Using Quantum ESPRESSO at the PBEsol level, the maximum atomic spin moments were computed for 10 crystals of space group Pmm2, and the table below reports them. No calculation is needed for the mean atomic mass, since it follows from the formula alone.

```
crystal      mean atomic mass (u)  max. spin moment of an atom (μB)
Co7IrSi4                       60                             0.184
Ta2CrWN4                       82                             1.457
CoCu3                          62                             1.530
Co11Rh                         63                             1.777
MnCoAs                         63                             2.588
Fe3Co4Pd4Pt                    85                             3.020
Fe3CoNi4Pt4                   103                             3.039
MnFe2Ni4Pt                     75                             3.041
Fe2Ni2AuPt3                   126                             3.171
MnFeNi3Pt3                    109                             3.471
```

Among all entries, MnFeNi3Pt3 shows the largest maximum atomic spin moment and Co7IrSi4 the smallest maximum atomic spin moment, with values of 3.471 μB and 0.184 μB respectively. Across the table, crystals with a larger maximum atomic spin moment mostly have a higher mean atomic mass as well, although the link is not strict.

The comparison between MnCoAs and Ta2CrWN4 departs from this pattern, since MnCoAs has the larger maximum atomic spin moment, 2.588 μB against 1.457 μB, while its mean atomic mass is lower, 63 u against 82 u. Although the maximum atomic spin moment of Fe3CoNi4Pt4 (3.039 μB) is close to that of MnFe2Ni4Pt (3.041 μB), their mean atomic mass differs clearly, at 103 u against 75 u. For the 5 entries that contain platinum, the maximum atomic spin moment averages 3.148 μB, compared with 1.507 μB for all other entries. Whether every crystal listed here can actually be made is not something these calculations reveal, and some are known only as hypothetical structures.